Table of band gaps for crystals of space group Cm

This table gives the band gaps of 12 crystals of space group Cm. The values come from r2SCAN calculations run in the unnamed code. These calculations start from structures relaxed with PBE. No calculation was needed for the mean atomic mass. The formula determines it.

```
crystal	mean atomic mass (u)	band gap (eV)
HfTa3Nb2N6	82.6	0.00
HfTa4NbN6	89.9	0.00
Al2In6PN7	54.5	0.00
Al5GaAs5P	50.9	0.00
ZnHgS2	82.5	0.84
AlGa2In3P6	58.1	1.23
Na4SiGeS5O	30.7	2.64
Sc3Al2InN6	32.3	2.83
Al3Ga2BN6	26.3	3.74
Na4SiGeO6	24.1	3.83
ZrHfGe2O8	45.2	4.00
MgHfO3	50.2	4.16
```

Crystals with a larger band gap mostly have a lower mean atomic mass. This is a tendency, and exceptions occur. MgHfO3 and Na4SiGeS5O form an exception. The band gap of MgHfO3 is 4.16 eV, against 2.64 eV for Na4SiGeS5O. The mean atomic mass of MgHfO3 is 50.2 u, which is higher than the 30.7 u of Na4SiGeS5O.